# A table of computed net spin moment per atom and formation energy for crystals that contain niobium

Using PBEsol in VASP 6.6.1, we computed the net spin moment per atom and formation energy of 9 crystals that contain niobium. The table summarizes these results. Unlike the other columns, the mean atomic mass comes from the formula.

```json
[
  {"crystal": "Nb2Co2CuAg", "structure": "Pmma", "mean atomic mass (u)": 79.18, "net moment per atom (μB)": 0.17, "formation energy (eV/atom)": 0.190},
  {"crystal": "Nb2Co7WMo3", "structure": "R3m", "mean atomic mass (u)": 82.31, "net moment per atom (μB)": 0.13, "formation energy (eV/atom)": -0.114},
  {"crystal": "Ta5NbFe7", "structure": "R3m", "mean atomic mass (u)": 106.81, "net moment per atom (μB)": 0.61, "formation energy (eV/atom)": -0.227},
  {"crystal": "TiNbAl2Co8", "structure": "R3m", "mean atomic mass (u)": 55.52, "net moment per atom (μB)": 0.45, "formation energy (eV/atom)": -0.254},
  {"crystal": "TiTa2NbCo8", "structure": "R3m", "mean atomic mass (u)": 81.18, "net moment per atom (μB)": 0.09, "formation energy (eV/atom)": -0.268},
  {"crystal": "ErNbO2", "structure": "R-3m", "mean atomic mass (u)": 73.04, "net moment per atom (μB)": 0.62, "formation energy (eV/atom)": -2.319},
  {"crystal": "TaNbMnO6", "structure": "P4_2nm", "mean atomic mass (u)": 47.20, "net moment per atom (μB)": 0.56, "formation energy (eV/atom)": -2.548},
  {"crystal": "TiNbVWO8", "structure": "Pmmm", "mean atomic mass (u)": 41.96, "net moment per atom (μB)": 0.19, "formation energy (eV/atom)": -2.557},
  {"crystal": "TiNb2O6", "structure": "P-3m1", "mean atomic mass (u)": 36.63, "net moment per atom (μB)": 0.03, "formation energy (eV/atom)": -2.642}
]
```

Nb2Co2CuAg has the highest formation energy in the table, at 0.190 eV/atom. TiNb2O6 has the lowest, at -2.642 eV/atom. A higher formation energy usually goes with a higher mean atomic mass in this set.

Compare Nb2Co2CuAg with Ta5NbFe7. The formation energy is higher for Nb2Co2CuAg (0.190 eV/atom against -0.227 eV/atom). The mean atomic mass is lower for Nb2Co2CuAg (79.18 u against 106.81 u). Averaged over the 4 crystals that contain oxygen, the formation energy is -2.516 eV/atom. The other crystals give a mean of -0.135 eV/atom.